**Fermi velocity, mean nearest-neighbour distance and formation energy computed for crystals that contain copper**

The table lists Fermi velocity, mean nearest-neighbour distance and formation energy for 7 crystals that contain copper, calculated with revPBE in SIESTA. The mean atomic mass is derived from the composition alone, not from the calculations.

| crystal | structure | mean Fermi velocity (×10⁵ m/s) | mean nearest-neighbour distance (Å) | formation energy (eV/atom) | mean atomic mass (u) |
|---|---|---|---|---|---|
| SrCuSO | Pmmm | 4.73 | 2.382 | −1.1813 | 50 |
| TiAlCoCu | Pmmm | 3.16 | 2.549 | −0.2947 | 49 |
| YCu | CsCl type | 5.72 | 3.016 | −0.1976 | 76 |
| CoCu2 | P-3m1 | 4.08 | 2.541 | 0.1055 | 62 |
| Nb2Cu | P4/mmm | 4.28 | 2.621 | 0.6823 | 83 |
| Ta2Cu | P4/mmm | 4.39 | 2.614 | 0.7368 | 142 |
| CuRu2 | P4/mmm | 3.60 | 2.514 | 1.1337 | 89 |

The mean atomic mass and the formation energy tend to increase together across the table. The trend breaks for SrCuSO and TiAlCoCu. Although the mean atomic mass of SrCuSO is higher, at 50 u against 49 u, its formation energy of −1.1813 eV/atom is lower than the −0.2947 eV/atom of TiAlCoCu.